Table of Drude plasma energy, c-axis phonon-limited resistivity at 300 K, c-axis product of resistivity and mean free path and volume per atom for crystals of two elements

We calculated the Drude plasma energy, c-axis phonon-limited resistivity at 300 K, c-axis product of resistivity and mean free path and volume per atom of 7 crystals of two elements with PBEsol, using the unnamed code, and the results are given below.

```
crystal  structure  Drude plasma energy (eV)  c-axis phonon-limited resistivity at 300 K (μΩ cm)  c-axis product of resistivity and mean free path (×10⁻¹⁶ Ω m²)  volume per atom (Å³)
AlAg         P-3m1                     6.679                                                 9.6                                                          16.120                 16.32
AgPt       WC type                     7.010                                                 4.6                                                          12.891                 15.67
Zr3C2         R-3m                     3.006                                                41.4                                                          43.721                 15.26
MoP        WC type                     5.578                                                 8.3                                                           8.870                 14.13
PtRu2        P-62m                     5.676                                                18.9                                                           4.633                 13.88
CuRu       WC type                     7.310                                                17.9                                                           5.857                 12.63
Ni2B        I4/mcm                     4.939                                                 6.2                                                           5.903                  8.49
```

As a tendency, crystals with a larger c-axis product of resistivity and mean free path also showed a larger volume per atom. One exception was Ni2B: its c-axis product of resistivity and mean free path was larger than that of PtRu2 (5.903 ×10⁻¹⁶ Ω m² against 4.633 ×10⁻¹⁶ Ω m²), yet its volume per atom was smaller (8.49 Å³ against 13.88 Å³). AlAg had the largest volume per atom, 16.32 Å³, and Ni2B the smallest, 8.49 Å³.